# Calculated lattice parameter a and density for crystals of the Cu3Au type

For 8 crystals of the Cu3Au type, I calculated lattice parameter a and density with WC in GPAW 26.7.0, and the table collects them. Mean atomic mass in the table comes from the formula, not from the calculations.

| crystal | a (Å) | density (g/cm³) | mean atomic mass (u) |
|---|---|---|---|
| YPb3 | 4.805 | 10.633 | 177.6 |
| ZrHg3 | 4.380 | 13.692 | 173.2 |
| MnAu3 | 4.070 | 15.907 | 161.5 |
| Ag3Au | 4.071 | 12.809 | 130.1 |
| YSn3 | 4.647 | 7.363 | 111.3 |
| MnAg3 | 4.036 | 9.563 | 94.6 |
| MnCu3 | 3.649 | 8.394 | 61.4 |
| MnNi3 | 3.514 | 8.842 | 57.8 |

- Of all entries, YPb3 shows the largest lattice parameter a, 4.805 Å, and MnNi3 the smallest, 3.514 Å.
- By and large, the lattice parameter a is larger for crystals whose mean atomic mass is higher.
- An exception shows up with MnAu3, whose mean atomic mass of 161.5 u is higher than that of YSn3 (111.3 u). Its lattice parameter a, 4.070 Å, is nonetheless smaller than the 4.647 Å of YSn3.
- Averaged over the 4 crystals that contain manganese, the lattice parameter a is 3.817 Å, compared with 4.476 Å for the rest.